### Table of surface energy, band gap and electron affinity for films with (11-20) faces

Listed here are 13 films with (11-20) faces with their surface energy, band gap and electron affinity. I obtained every value from PBEsol calculations run in Quantum ESPRESSO.

```
crystal           crystal structure    film  surface energy (J/m²)  band gap (eV)  electron affinity (eV)
LaOF(11-20)                    R-3m   4.0 Å                   0.77            3.7                   1.290
NaScO2(11-20)                  R-3m   6.3 Å                   1.47            3.1                   1.530
ScAlN2(11-20)                  P3m1  10.0 Å                   1.53            2.2                   2.091
SrCdF4(11-20)                  R-3m   5.9 Å                   0.55            3.9                   2.655
Zn5SeS4(11-20)                  R3m   3.8 Å                   0.39            2.9                   3.187
MgZnPI(11-20)                  P3m1   4.3 Å                   0.31            2.2                   3.357
Al2O3(11-20)                    R3m   7.5 Å                   1.66            3.2                   3.523
MgZn2CdS4(11-20)               P3m1   5.9 Å                   0.48            2.6                   3.597
Ga5As4P(11-20)                  R3m   4.0 Å                   0.57            1.6                   3.723
GaInBiSb(11-20)                 R3m   4.5 Å                   0.33            0.9                   3.778
GaInSbAs(11-20)                 R3m   8.6 Å                   0.53            0.8                   3.911
In2CS(11-20)                    R3m   5.7 Å                   0.94            0.4                   4.361
CdGeAsP(11-20)                  R3m   4.1 Å                   0.41            1.1                   4.362
```

The band gap is largest for SrCdF4(11-20) and smallest for In2CS(11-20). I see a general tendency for the electron affinity to decrease as the band gap increases. Al2O3(11-20) goes against this. Its band gap is larger than that of ScAlN2(11-20) (3.2 eV against 2.2 eV), yet its electron affinity is larger (3.523 eV against 2.091 eV). The 3 crystals that contain indium have a mean band gap of 0.7 eV, against 2.6 eV for the others.